I calculated the density of states near the Fermi level and Fermi velocity of 15 crystals of three elements with PBEsol in VASP 6.6.1, and the results are in the table below.

| crystal | structure | DOS within 0.2 eV of the Fermi level (states/eV per atom) | mean Fermi velocity (×10⁵ m/s) |
|---|---|---|---|
| AlGaCu | half-Heusler | 0.28 | 11.748 |
| Li2GaRh | F-43m | 0.33 | 7.843 |
| LiZnAl | P4mm | 0.36 | 9.133 |
| YAlAg2 | Heusler | 0.37 | 6.611 |
| MgGaAu | I-4m2 | 0.38 | 12.154 |
| LiZrPt2 | Heusler | 0.47 | 7.508 |
| TiAl2W | Pmmm | 0.52 | 4.113 |
| AuBiTe2 | R3m | 0.57 | 6.659 |
| Mn2NiPt | Pmmm | 0.59 | 4.013 |
| Ta2AlIr | Pmmm | 0.63 | 4.153 |
| CoNiTe2 | P-3m1 | 0.73 | 3.524 |
| CdPd2Pt | C2/m | 0.87 | 3.276 |
| FePdPt2 | I4/mmm | 0.93 | 3.228 |
| NaHgBr2 | R-3m | 0.94 | 1.997 |
| Ni2PdPt | R3m | 1.54 | 2.755 |

The lowest density of states near the Fermi level belongs to AlGaCu, at 0.28 states/eV per atom. The highest belongs to Ni2PdPt, at 1.54 states/eV per atom. Looking down the columns, the crystals with the higher density of states near the Fermi level usually have the lower Fermi velocity. MgGaAu and Li2GaRh go against this. The density of states near the Fermi level of MgGaAu is higher (0.38 states/eV per atom against 0.33 states/eV per atom), but its Fermi velocity is higher than that of Li2GaRh (12.154 ×10⁵ m/s against 7.843 ×10⁵ m/s). LiZrPt2 and YAlAg2 go against the tendency as well: LiZrPt2 has the higher density of states near the Fermi level (0.47 states/eV per atom against 0.37 states/eV per atom), yet its Fermi velocity of 7.508 ×10⁵ m/s is higher than the 6.611 ×10⁵ m/s of YAlAg2. The 3 crystals that contain palladium have a mean density of states near the Fermi level of 1.11 states/eV per atom, the others one of 0.51 states/eV per atom.